**Table of maximum shift of a host atom and outward shift of the neighbours for point defects in crystals that contain selenium**

Below are 16 point defects in crystals that contain selenium with their maximum shift of a host atom and outward shift of the neighbours, all computed with Stillinger-Weber using LAMMPS.

```
crystal      crystal structure                                                                        defect  max. shift of a host atom (Å)  mean outward shift of neighbours (Å)
Zn6Te2Se3S                P3m1                                    Zn vacancy (site 5 of 6), cell of 35 atoms                          0.192                                 0.158
ZnCd5Se3S3                P3m1                                    Cd vacancy (site 2 of 5), cell of 35 atoms                          0.442                                -0.327
Cd3TeSeS                  P3m1  Te-on-S antisite, −1.5% biaxial strain in the (0001) plane, cell of 24 atoms                          0.214                                 0.159
Cd3Se2S                   P3m1                                    Cd vacancy (site 3 of 6), cell of 35 atoms                          0.072                                 0.061
Zn5CdSe3S3                P3m1                    S-on-Se antisite (next to 3 Cd and 1 Zn), cell of 36 atoms                          0.074                                -0.065
Zn3Se2S                 P6_3mc                              S-on-Se antisite (site 1 of 2), cell of 36 atoms                          0.076                                -0.073
Cd6Te2SeS3                P3m1                             Se-on-Te antisite (site 1 of 2), cell of 36 atoms                          0.137                                -0.121
Zn6Te5Se                  P31m                                    Zn vacancy (site 3 of 3), cell of 35 atoms                          0.350                                -0.214
Cd4HgTe3Se2               Imm2                             Hg-on-Cd antisite (site 2 of 4), cell of 30 atoms                          0.017                                 0.002
ZnCd3Se3S                  R3m                                                  Zn vacancy, cell of 31 atoms                          0.367                                -0.221
Zn6TeSe3S2                P3m1                              Se-on-S antisite (site 2 of 2), cell of 36 atoms                          0.078                                 0.073
Zn4HgSe2S3                 R3m                             Hg-on-Zn antisite (site 4 of 4), cell of 30 atoms                          0.134                                 0.121
Cd6Se5S                     R3                              S-on-Se antisite (site 2 of 3), cell of 24 atoms                          0.061                                -0.059
Zn5TeSeS3                  R3m                              Te-on-S antisite (site 2 of 3), cell of 30 atoms                          0.207                                 0.199
ZnCd3Se2S2                P3m1                    Zn-on-Cd antisite (next to 1 S and 3 Se), cell of 32 atoms                          0.105                                -0.102
Cd2SeS                   P-4m2                                            S-on-Se antisite, cell of 32 atoms                          0.058                                -0.058
```

No pattern connecting outward shift of the neighbours and maximum shift of a host atom emerges from this table. The maximum shift of a host atom is largest for the Cd vacancy in ZnCd5Se3S3 (0.442 Å) and smallest for the Hg-on-Cd antisite in Cd4HgTe3Se2 (0.017 Å).